Computed density of states near the Fermi level and volume per atom for crystals that contain niobium

I calculated the density of states near the Fermi level and volume per atom of 11 crystals that contain niobium with PBE in GPAW, and the table below lists the results.

| crystal | DOS within 0.2 eV of the Fermi level (states/eV per atom) | volume per atom (Å³) |
|---|---|---|
| TaNbS8 (P422) | 0.235 | 19.0 |
| NbW (Cmme) | 0.650 | 17.0 |
| TiNbGe2 (Pmm2) | 0.521 | 16.7 |
| NbMo7 (Im-3m) | 0.582 | 16.0 |
| NbRu (P4/mmm) | 1.202 | 15.9 |
| NbV2Al (Ama2) | 1.527 | 15.2 |
| NbRu3 (Cu3Au type) | 1.164 | 14.7 |
| TiNbSiC (P4/mmm) | 0.450 | 13.7 |
| KLaNb2O6 (P4/mmm) | 0.291 | 13.3 |
| NbVC2 (R-3m) | 0.450 | 10.2 |
| Ti2NbN3 (P-3m1) | 0.458 | 10.0 |

Sorting by the density of states near the Fermi level does not bring the volume per atom into any recognisable order. Similar density of states near the Fermi level, different volume per atom: TiNbSiC has 0.450 states/eV per atom and 13.7 Å³, Ti2NbN3 has 0.458 states/eV per atom and 10.0 Å³. I expect the PBE volumes to be slightly too large and the densities slightly too low.